# A table of formation energy, volume per atom, density of states near the Fermi level and density for crystals of space group P4/mmm

The table below lists the formation energy, volume per atom, density of states near the Fermi level and density of 8 crystals of space group P4/mmm, all calculated with r2SCAN in VASP.

```
crystal    formation energy (eV/atom)  volume per atom (Å³)  DOS within 0.2 eV of the Fermi level (states/eV per atom)  density (g/cm³)
ZnSnSeS                        -0.406                 21.65                                                      0.205             5.66
Mn5AlSi4                       -0.211                 11.64                                                      0.422             5.91
SrAl2PbO6                      -2.470                 10.73                                                      0.505             6.88
CsHg4As3                       -0.030                 28.50                                                      0.268             8.45
TaPb2SbO6                      -1.768                 14.29                                                      0.186             9.45
CoNi6Pd                         0.011                 11.19                                                      1.068             9.60
Ta3Ge5                          0.324                 16.77                                                      0.714            11.21
Hg2Ir                           0.210                 21.66                                                      0.455            15.16
```

If you sort the table by formation energy, you will find that a higher formation energy generally means a higher density. Look at ZnSnSeS and SrAl2PbO6 to see that the rule is not strict: ZnSnSeS has a higher formation energy (-0.406 eV/atom against -2.470 eV/atom), but a lower density (5.66 g/cm³ against 6.88 g/cm³). The density ranges from 5.66 g/cm³ for ZnSnSeS up to 15.16 g/cm³ for Hg2Ir.